The table below holds elastic constant C12 and minimum optical phonon frequency for 10 crystals of space group R3m. All values were calculated with PET-OMat-S using UPET 0.3.1.

| crystal | C12 (GPa) | min. optical phonon at Γ (cm⁻¹) |
|---|---|---|
| NbVSiN | 136.74 | 109.16 |
| Zr3HfCN3 | 133.15 | 94.64 |
| BaNiIr2 | 109.10 | 48.99 |
| CuGeAsSe | 46.13 | 53.06 |
| V4SeS7 | 35.73 | 81.76 |
| MgSnTeC | 32.34 | 51.35 |
| AlGa4Sb2As3 | 30.91 | 35.62 |
| Zn5Te3Se2 | 30.78 | 29.01 |
| Al2GaIn2Sb5 | 27.51 | 27.41 |
| GeSnTeSe | 19.25 | 51.72 |

Crystals with a higher elastic constant C12 mostly have a higher minimum optical phonon frequency as well. AlGa4Sb2As3 and GeSnTeSe go against the trend. Elastic constant C12: 30.91 GPa and 19.25 GPa. Minimum optical phonon frequency: 35.62 cm⁻¹ and 51.72 cm⁻¹, so the minimum optical phonon frequency of AlGa4Sb2As3 is lower. Range of minimum optical phonon frequency: from 27.41 cm⁻¹ for Al2GaIn2Sb5 to 109.16 cm⁻¹ for NbVSiN.